The distance to the site's neighbours and change in volume per atom of 14 point defects in crystals that contain sulfur fill the table below. None of these numbers is measured. SevenNet 0.13.0 computes them all with SevenNet-0+D3(BJ).

```
crystal     crystal structure                                              defect  mean distance to neighbours (Å)  change in volume (%)
SrS                 rock salt                           O-doped, cell of 32 atoms                             2.81                -2.184
SnS2                CdI2 type  11.1% Al, −2.4% biaxial strain in the (0001) plane                             2.44                -0.866
Ga3InS6                    R3                          Ge-doped, cell of 40 atoms                             2.59                -0.538
Ga3InSe2S2               P3m1                                            8.33% Ge                             2.40                -0.219
Rb2MnS2                  Ibam                                            12.5% Ba                             3.45                -0.058
GaIn3Se3S                P3m1                           P-doped, cell of 32 atoms                             2.54                 0.157
NaGaS2                  I-42d                          Cd-doped, cell of 32 atoms                             2.64                 0.235
WMoSe2S2                P-6m2                                              25% Fe                             2.35                 0.421
Mo4Se3S5                 P3m1                          Sb-doped, cell of 36 atoms                             2.71                 0.478
MoS2                 P6_3/mmc                          As-doped, cell of 24 atoms                             2.54                 0.677
WMo3S8                  P-6m2                                            11.1% Re                             2.39                 0.838
SiS2                   P2_1/c                                            6.25% In                             2.47                 0.875
CdS                  wurtzite    25% As, −0.8% biaxial strain in the (0001) plane                             2.61                 2.839
Ga2SeS                    R3m                                              25% Cd                             2.51                 5.673
```

The changes in volume per atom scatter without a clear trend when we order the crystals by distance to the site's neighbours.